Table of distance to the site's neighbours, maximum gap near the Fermi level and change in volume per atom for oxygen-doped crystals

Using Quantum ESPRESSO 7.5 with PBE, we calculated the distance to the site's neighbours, maximum gap near the Fermi level and change in volume per atom for 14 oxygen-doped crystals. The table shows what came out.

| crystal | crystal structure | defect | mean distance to neighbours (Å) | max. gap near the Fermi level (eV) | change in volume (%) |
|---|---|---|---|---|---|
| YSc4N5 | C2/m | O-doped, cell of 30 atoms | 2.3207 | 0.21 | -0.4 |
| Al2PN | Cm | O-doped, −2.25% biaxial strain in the (10-10) plane, cell of 32 atoms | 2.0343 | 0.21 | -1.6 |
| YSc2N3 | Immm | O-doped, cell of 30 atoms | 2.3656 | 0.21 | -0.4 |
| YScGaN3 | P3m1 | O-doped, −3% biaxial strain in the (0001) plane, cell of 24 atoms | 2.3190 | 0.74 | 0.6 |
| K2PdCl6 | Fm-3m | O-doped, cell of 36 atoms | 1.9129 | 0.76 | -1.1 |
| ScAlN2 | R-3m | O-doped, cell of 28 atoms | 2.2106 | 0.99 | -0.3 |
| YSc2In2N5 | Cm | O-doped, cell of 30 atoms | 2.3798 | 1.31 | 0.1 |
| MgHgF4 | Cmmm | O-doped, −0.8% biaxial strain in the (100) plane, cell of 24 atoms | 2.0845 | 1.36 | 0.6 |
| Hf3Si3N8 | R-3m | O-doped, cell of 28 atoms | 2.1113 | 1.43 | 0.3 |
| ScAl2InN4 | Pm | O-doped, cell of 32 atoms | 2.1237 | 1.63 | 0.7 |
| InBF4 | Pnma | O-doped, cell of 24 atoms | 1.4339 | 2.81 | 0.9 |
| BN | I-4m2 | O-doped, −2% biaxial strain in the (001) plane, cell of 32 atoms | 1.6460 | 3.64 | 0.6 |
| AlN | rock salt | O-doped, cell of 54 atoms | 2.1117 | 4.26 | 1.2 |
| LiHF2 | R-3m | O-doped, cell of 32 atoms | 1.0405 | 6.65 | 0.7 |

The maximum gap near the Fermi level and the change in volume per atom mostly rise together here. O-doped YSc2In2N5 and O-doped YScGaN3 go against this. Although O-doped YSc2In2N5 has the larger maximum gap near the Fermi level of the two, 1.31 eV against 0.74 eV, its change in volume per atom is smaller, 0.1 % against 0.6 %. The mean maximum gap near the Fermi level is 3.61 eV for the 3 crystals that contain fluorine and 1.40 eV for those that do not.